**Calculated surface energy relative to the bulk and H2 and ionisation energy of films that contain germanium**

We calculated the surface energy relative to the bulk and H2 and ionisation energy of 16 films that contain germanium with r2SCAN, using VASP, and collect the results here.

| crystal | crystal structure | film | surface energy against bulk and H2 (J/m²) | ionisation energy (eV) |
|---|---|---|---|---|
| Si3Ge2Sn(11-20) | P3m1 | 4.0 Å, H-capped | 0.19 | 5.2 |
| SiGe4(100) | C2/m | 5.7 Å, H-capped | 0.46 | 5.1 |
| GeSiC2(100) | P-4m2 | 4.7 Å, H-capped | -0.19 | 5.1 |
| SiGe5(100) | I-4m2 | 4.0 Å, H-capped | 0.29 | 5.1 |
| Ge3Sn(11-20) | R3m | 4.2 Å, H-capped | 0.33 | 5.0 |
| GeSn(10-10) | wurtzite | 3.7 Å, H-capped | 0.34 | 5.0 |
| Si4GeSn(11-20) | P3m1 | 6.1 Å, H-capped | 0.14 | 4.9 |
| Si2Ge(11-20) | P3m1 | 5.8 Å, H-capped | 0.19 | 4.9 |
| Si2GeSn(11-20) | P3m1 | 8.2 Å, H-capped | 0.19 | 4.9 |
| Si5Ge(100) | Imm2 | 7.8 Å, H-capped | 0.17 | 4.8 |
| SiGe2(100) | Imma | 7.9 Å, H-capped | 0.27 | 4.6 |
| Si3GeSn2(11-20) | P3m1 | 8.2 Å, H-capped | 0.00 | 4.6 |
| SiGe(110) | zinc blende | 9.8 Å, H-capped | 0.23 | 4.6 |
| Si3Ge(010) | Pmc2_1 | 13.4 Å, H-capped | 0.22 | 4.5 |
| SiGe3(100) | C2/m | 19.5 Å, H-capped | 0.30 | 4.5 |
| Si2Ge3Sn(010) | Imm2 | 18.2 Å, H-capped | 0.24 | 4.2 |

Across the table, the ionisation energy does not follow the surface energy relative to the bulk and H2 in any obvious way. The surface energy relative to the bulk and H2 is highest for SiGe4(100), with 0.46 J/m², and lowest for GeSiC2(100), with -0.19 J/m².